Listed are 10 crystals of space group P-3m1 that contain silicon together with their density and lattice parameter c. The numbers come from calculations with PBEsol, run in CP2K 2026.2.

```
crystal   density (g/cm³)  c (Å)
HfSiO4              3.360  10.10
BaCaSi4             3.552   9.85
SiGe                3.826   6.51
BaSrSi4             3.947  10.11
SiSn                4.430   7.21
Co2NiSi6            5.018   9.22
Co2PdSi6            5.321   9.89
Co2RuSi6            5.359   9.67
Co2PtSi6            6.501   9.80
Co2IrSi6            6.553   9.54
```

At 10.11 Å, BaSrSi4 tops the table in lattice parameter c, while SiGe sits at the bottom with 6.51 Å. The density does not appear to depend in any clear way on the lattice parameter c for these crystals. Consider Co2NiSi6 9.22 Å, Co2PdSi6 9.89 Å, Co2PtSi6 9.80 Å. Only one element differs between neighbours, moving down a group, and the lattice parameter c changes direction along the way.